Computed density of states near the Fermi level, outward shift of the neighbours and maximum shift of a host atom of point defects in crystals that contain zirconium

For 9 point defects in crystals that contain zirconium, the table gives the density of states near the Fermi level, outward shift of the neighbours and maximum shift of a host atom that GPAW 26.7.0 yields at the PBEsol level.

```
crystal     crystal structure                                                    defect  DOS within 0.4 eV of the Fermi level (states/eV per atom)  mean outward shift of neighbours (Å)  max. shift of a host atom (Å)
ZrHf                  WC type                              Hf vacancy, cell of 35 atoms                                                       1.01                                 -0.01                            0.0
ZrMo2             cubic Laves                              Zr vacancy, cell of 23 atoms                                                       0.83                                 -0.01                            0.0
ZrTi3P2Te4                  –         Ti vacancy (site 2 of 3), sheet, cell of 19 atoms                                                       0.52                                  0.06                            0.4
ZrSi                     Cmcm                              Si vacancy, cell of 23 atoms                                                       0.48                                 -0.02                            0.1
ZrTi3Si8                 C222         Si-on-Ti antisite (site 1 of 2), cell of 24 atoms                                                       0.39                                  0.08                            0.2
ZrHf2TeSe5                  –  Zr-on-Se antisite (site 4 of 5), sheet, cell of 27 atoms                                                       0.39                                  0.11                            0.3
Zr2As3Se                 P4mm                As vacancy (5-fold site), cell of 23 atoms                                                       0.34                                  0.07                            0.1
Zr2CS                P6_3/mmc                              Zr vacancy, cell of 31 atoms                                                       0.26                                  0.11                            0.1
ZrTa3C4                 Pm-3m                              Ta vacancy, cell of 31 atoms                                                       0.26                                  0.07                            0.1
```

Crystals with a higher density of states near the Fermi level mostly have a smaller outward shift of the neighbours. An exception is the Zr-on-Se antisite in ZrHf2TeSe5, whose density of states near the Fermi level of 0.39 states/eV per atom is higher than that of the Ta vacancy in ZrTa3C4 (0.26 states/eV per atom), while its outward shift of the neighbours, 0.11 Å, is larger than that of the Ta vacancy in ZrTa3C4, 0.07 Å.